**Maximum atomic spin moment, density of states near the Fermi level and degree of spin polarisation near the Fermi level for a set of crystals that contain oxygen**

Calculated values of the maximum atomic spin moment, density of states near the Fermi level and degree of spin polarisation near the Fermi level follow for 12 crystals that contain oxygen. The method is LDA, and the program is FLEUR. The crystal structures had been relaxed with PBE beforehand. The column of mean atomic mass is derived from the formula and is not a result of the calculations.

```
crystal           structure  max. spin moment of an atom (μB)  DOS within 0.2 eV of the Fermi level (states/eV per atom)  mean atomic mass (u)  degree of spin polarisation (%)
Ba2FeMoO6             Fm-3m                              3.66                                                       0.22                 52.24                            100.0
NdRuO3     cubic perovskite                              3.26                                                       2.76                 58.66                             76.5
NdCoO3     cubic perovskite                              2.99                                                       2.73                 50.23                             56.6
Ca2NbFeO6            P4/mmm                              2.41                                                       0.30                 32.49                             45.8
SrCoO3     cubic perovskite                              1.82                                                       0.69                 38.91                             74.9
VO2                I4_1/amd                              0.90                                                       0.71                 27.65                             90.2
VO2                P4_2/mnm                              0.83                                                       0.65                 27.65                             56.5
CaRuO3     cubic perovskite                              0.71                                                       0.76                 37.83                             15.0
CaRuO3               I4/mcm                              0.60                                                       0.84                 37.83                             17.2
Sr2NbRuO6              I4/m                              0.40                                                       0.46                 46.52                             28.6
Sr2RhO4              I4/mmm                              0.18                                                       0.68                 48.88                              6.0
TiIrO3                  R3c                              0.07                                                       0.96                 57.62                              4.6
```

In the table, Ba2FeMoO6 has the largest maximum atomic spin moment, at 3.66 μB, and TiIrO3 has the smallest maximum atomic spin moment, at 0.07 μB. The maximum atomic spin moment and the degree of spin polarisation near the Fermi level tend to rise together. NdCoO3 and VO2 (I4_1/amd) run against this tendency. NdCoO3 has the larger maximum atomic spin moment, 2.99 μB against 0.90 μB, but its degree of spin polarisation near the Fermi level, 56.6 %, is lower than the 90.2 % of VO2 (I4_1/amd).